## The surface energy and work function of films with (10-10) faces from calculations

For 18 films with (10-10) faces, we compute the surface energy and work function with PBEsol, using GPAW 26.7.0, and collect the results in the table below.

| crystal | crystal structure | film | surface energy (J/m²) | work function (eV) |
|---|---|---|---|---|
| GeSn(10-10) | NiAs type | 10.0 Å | 0.40 | 4.137 |
| In(10-10) | P6_3/mmc | 5.7 Å | 0.43 | 4.142 |
| PtBi(10-10) | NiAs type | 11.3 Å | 0.74 | 4.207 |
| CaAs(10-10) | P-62m | 18.0 Å | 0.93 | 3.109 |
| LuY(10-10) | R-3m | 5.0 Å | 1.24 | 3.240 |
| Sc(10-10) | hcp | 5.7 Å | 1.25 | 3.502 |
| IrSn(10-10) | NiAs type | 3.5 Å | 1.53 | 4.654 |
| AlCo(10-10) | R-3m | 6.2 Å | 1.71 | 4.355 |
| MoP(10-10) | NiAs type | 5.5 Å | 1.81 | 4.822 |
| Al3CoNi2(10-10) | P-3m1 | 10.5 Å | 2.25 | 4.479 |
| Hf2HC(10-10) | R-3m | 4.7 Å | 2.44 | 3.983 |
| CsC8(10-10) | P6/mmm | 12.9 Å | 2.59 | 2.841 |
| PdIr5(10-10) | P-3m1 | 7.0 Å | 3.01 | 5.283 |
| TiCoSi(10-10) | P-62m | 10.3 Å | 3.09 | 4.006 |
| HfNbC2(10-10) | R-3m | 3.7 Å | 3.14 | 3.302 |
| MnFe2(10-10) | P-3m1 | 6.8 Å | 3.18 | 4.193 |
| LuSc2N3(10-10) | P-3m1 | 5.6 Å | 3.36 | 3.860 |
| TaW6(10-10) | R-3 | 6.8 Å | 3.80 | 4.606 |

We find no clear connection between the surface energy and the work function of these crystals. PdIr5(10-10) has the largest work function in the table (5.283 eV), and CsC8(10-10) has the smallest work function (2.841 eV).